Calculated substitution energy, distance to the site's neighbours and change in volume per atom of oxygen-doped crystals that contain nitrogen

Here we look at 13 oxygen-doped crystals that contain nitrogen. For each one, the table gives the substitution energy, distance to the site's neighbours and change in volume per atom, calculated with SevenNet-0 using SevenNet 0.13.0.

```
crystal   crystal structure                                                              defect  substitution energy (eV)  mean distance to neighbours (Å)  change in volume (%)
TiPN3                  Amm2                                           O-doped, cell of 30 atoms                     -2.64                           1.5606                  0.27
Al2PN                  C222  O-doped, +0.8% biaxial strain in the (110) plane, cell of 32 atoms                     -3.14                           2.0938                 -2.36
Hf3CN2                 P2/m                                           O-doped, cell of 24 atoms                     -1.12                           2.3581                  0.31
Hf3Ti2N5               C2/m                                           O-doped, cell of 30 atoms                     -1.12                           2.2791                  0.18
ScInN2                 P2/m                                           O-doped, cell of 24 atoms                     -2.10                           2.3549                  0.33
B4P3N                 P-43m                                           O-doped, cell of 32 atoms                     -0.04                           1.8788                 -3.02
HfNbN2                P-6m2                                           O-doped, cell of 36 atoms                     -0.72                           2.2873                  0.24
HfTi3N4                R-3m                                           O-doped, cell of 32 atoms                     -1.29                           2.2290                 -0.09
Ta6C2N                 P312                                           O-doped, cell of 27 atoms                     -0.30                           2.2381                 -0.32
MgSnN2                P-6m2                                           O-doped, cell of 32 atoms                     -3.34                           2.2312                  0.17
ZrN               rock salt                                           O-doped, cell of 32 atoms                     -1.37                           2.4060                  0.33
Ti6C5N                 C2/m                                           O-doped, cell of 36 atoms                     -4.02                           2.1970                 -0.33
Al2InN3                  Cm                                           O-doped, cell of 36 atoms                     -2.97                           2.0448                 -0.16
```

The largest distance to the site's neighbours belongs to O-doped ZrN (2.4060 Å), and the smallest to O-doped TiPN3 (1.5606 Å). As a general tendency, the change in volume per atom is larger where the distance to the site's neighbours is larger. The trend is not followed by O-doped Ta6C2N and O-doped TiPN3. The distance to the site's neighbours of O-doped Ta6C2N is larger (2.2381 Å, against 1.5606 Å for O-doped TiPN3), while the change in volume per atom of O-doped Ta6C2N, at -0.32 %, is smaller than the 0.27 % of O-doped TiPN3. We can split the table into two groups: 3 crystals that contain phosphorus, with a mean distance to the site's neighbours of 1.8444 Å, and the rest, with a mean of 2.2626 Å. We treat every defect as neutral, with energies given for atoms exchanged with the pure elements.